# Surface energy and work function of films that contain aluminium

Calculated values of the surface energy and work function are reported for 12 films that contain aluminium. All calculations were performed with GPAW at the r2SCAN level.

```json
[
  {"crystal": "Al3CuAg(11-20)", "crystal structure": "P3m1", "film": "4.2 Å", "surface energy (J/m²)": 0.919, "work function (eV)": 4.47},
  {"crystal": "Al2Ni(100)", "crystal structure": "C2/m", "film": "12.8 Å", "surface energy (J/m²)": 1.138, "work function (eV)": 4.49},
  {"crystal": "Al3CuRu(110)", "crystal structure": "I4mm", "film": "6.6 Å", "surface energy (J/m²)": 1.351, "work function (eV)": 4.59},
  {"crystal": "AlPt(001)", "crystal structure": "P2_13", "film": "4.9 Å", "surface energy (J/m²)": 1.493, "work function (eV)": 4.76},
  {"crystal": "AlCuRu(110)", "crystal structure": "half-Heusler", "film": "7.9 Å", "surface energy (J/m²)": 1.595, "work function (eV)": 4.42},
  {"crystal": "Al6CuRu2(100)", "crystal structure": "C2/m", "film": "8.4 Å", "surface energy (J/m²)": 1.650, "work function (eV)": 3.87},
  {"crystal": "Al2CuIr(110)", "crystal structure": "Cmme", "film": "6.4 Å", "surface energy (J/m²)": 1.762, "work function (eV)": 4.83},
  {"crystal": "TiAlNi2(110)", "crystal structure": "Heusler", "film": "8.2 Å", "surface energy (J/m²)": 1.962, "work function (eV)": 4.30},
  {"crystal": "Al5Mo(10-10)", "crystal structure": "P6_322", "film": "4.2 Å", "surface energy (J/m²)": 1.978, "work function (eV)": 4.47},
  {"crystal": "NbAl3(100)", "crystal structure": "I4/mmm", "film": "7.6 Å", "surface energy (J/m²)": 2.188, "work function (eV)": 4.36},
  {"crystal": "HfAl(110)", "crystal structure": "Cmcm", "film": "9.3 Å", "surface energy (J/m²)": 2.290, "work function (eV)": 3.11},
  {"crystal": "AlRe2B2(110)", "crystal structure": "Cmmm", "film": "5.9 Å", "surface energy (J/m²)": 2.976, "work function (eV)": 4.85}
]
```

For the crystals considered here, surface energy and work function vary largely independently of each other.